Summary of computed longitudinal speed of sound and elastic constant C11 for crystals that contain rhenium

The following table contains the calculated longitudinal speed of sound and elastic constant C11 for 9 crystals that contain rhenium. All values were obtained with PBEsol in Quantum ESPRESSO.

```
crystal	structure	longitudinal speed of sound (km/s)	C11 (GPa)
VRe	CsCl type	5.922	542.47
TaRe2	CdI2 type	5.089	524.29
ReW	CsCl type	5.223	504.85
V2ReW	Heusler	5.660	494.40
TiRe	CsCl type	5.224	384.05
ReSi	P2_13	5.579	348.16
LiRePb2O6	Fm-3m	4.145	145.11
ReTeS	F-43m	3.950	133.84
NaReO4	I4_1/a	2.935	50.03
```

With 542.47 GPa, VRe showed the highest elastic constant C11 of all entries. At the other end, the elastic constant C11 of NaReO4 was 50.03 GPa. A tendency was seen for the longitudinal speed of sound to be higher in crystals with a higher elastic constant C11. Compared with ReSi, TaRe2 had a higher elastic constant C11 (524.29 GPa against 348.16 GPa) but a lower longitudinal speed of sound (5.089 km/s against 5.579 km/s), contrary to the trend.